## Crystals of space group P-6m2, calculated elastic constant C44 and maximum zone-centre phonon frequency without LO shift

The table lists 12 crystals of space group P-6m2 with their elastic constant C44 and maximum zone-centre phonon frequency without LO shift, calculated with PET-OMAD-S in UPET.

\begin{tabular}{lrr}
\hline
crystal & C44 (GPa) & max. phonon at Γ, no LO shift (cm⁻¹) \\
\hline
ScTi6V & 40.0 & 285.92 \\
Ba2Ag2TeC & 20.5 & 208.49 \\
Sn2SbI & 22.8 & 143.37 \\
Cu2AgSn & 33.4 & 250.34 \\
Al6RhIr & 36.0 & 413.59 \\
Mo2AsN & 121.2 & 488.74 \\
WMo3N4 & 223.6 & 639.13 \\
Lu2Sc2Si3 & 17.2 & 361.99 \\
TiWN2 & 192.1 & 624.35 \\
La2Sc2Si3 & 0.7 & 359.47 \\
HfTi2NbN4 & 116.8 & 688.33 \\
TaWMoN3 & 119.9 & 548.18 \\
\hline
\end{tabular}

As a rule, the maximum zone-centre phonon frequency without LO shift rises with the elastic constant C44 in this table. An exception is Sn2SbI: its elastic constant C44 is higher than that of La2Sc2Si3 (22.8 GPa against 0.7 GPa), yet its maximum zone-centre phonon frequency without LO shift is lower (143.37 cm⁻¹ against 359.47 cm⁻¹).

A mean elastic constant C44 of 178.5 GPa is found for the 3 crystals that contain tungsten, against 45.4 GPa for the rest. The highest elastic constant C44 in the table is found for WMo3N4 (223.6 GPa), the lowest for La2Sc2Si3 (0.7 GPa).

It is not shown by these calculations that all of the crystals can be made. Some exist only on paper.